This table gives the volume per atom, density and formation energy of 12 crystals of space group P-3m1 as calculated with r2SCAN in VASP.

| crystal | volume per atom (Å³) | density (g/cm³) | formation energy (eV/atom) |
|---|---|---|---|
| TaW2MoN4 | 10.252 | 14.2 | −0.5252 |
| TaMoN2 | 10.412 | 12.2 | −0.7942 |
| ZnCd2O3 | 12.001 | 7.8 | −1.3227 |
| Al2Ni | 13.425 | 4.6 | −0.3141 |
| Ba3HfSn2O9 | 14.232 | 7.6 | −2.9335 |
| Hf3TiAl2C2 | 15.870 | 8.6 | −0.8008 |
| AlInCu2S4 | 20.569 | 4.0 | −0.6600 |
| CaMn2Se3 | 22.100 | 4.8 | −1.3391 |
| Si2Sn | 24.330 | 4.0 | 0.2109 |
| In2CuAuSn4 | 25.008 | 8.0 | 0.0048 |
| Rb2AgI3 | 41.537 | 4.4 | −1.3090 |
| Ba6Na2PN | 49.114 | 3.1 | −0.4689 |

In most pairs of crystals, the one with the higher density has the smaller volume per atom. The tendency does not hold for In2CuAuSn4 compared with Al2Ni. With 8.0 g/cm³ its density is higher than the 4.6 g/cm³ of Al2Ni, while its volume per atom of 25.008 Å³ is larger than 13.425 Å³. Why is In2CuAuSn4 denser than Al2Ni when its volume per atom is larger? Its atoms are heavier on average, at 121 u against 38 u. Of all crystals in the table, Ba6Na2PN has the largest volume per atom, at 49.114 Å³, and TaW2MoN4 the smallest, at 10.252 Å³.

Not all of the crystals here are known to be makeable. Some exist only on paper, and the calculations do not settle the question.